# The densities of states near the Fermi level of crystals of three elements

Using PBEsol in GPAW, we obtain the densities of states near the Fermi level of 10 crystals of three elements. The table below lists the results. We take the mean atomic mass directly from the formula rather than from the calculations.

```
crystal            DOS within 0.2 eV of the Fermi level (states/eV per atom)  mean atomic mass (u)
NiPtRu2 (P4/mmm)                                                         1.6                113.98
Ga2PdPt (P4/mmm)                                                         0.3                110.24
Zn5CdSb4 (P-42m)                                                         0.2                 92.64
WMoC2 (Pmm2)                                                             0.2                 75.95
LiCrRu2 (Heusler)                                                        0.8                 65.27
MnFe2Ge (Heusler)                                                        1.0                 59.81
V2ZnAl (P4/mmm)                                                          0.7                 48.56
LuB2C2 (P4/mbm)                                                          0.1                 44.12
TiV2N (P4/nmm)                                                           0.8                 40.94
CaTi2S4 (C2/m)                                                           0.6                 37.72
```

We find no clear connection between the mean atomic mass and the density of states near the Fermi level of these crystals. The density of states near the Fermi level ranges from 0.1 states/eV per atom for LuB2C2 to 1.6 states/eV per atom for NiPtRu2.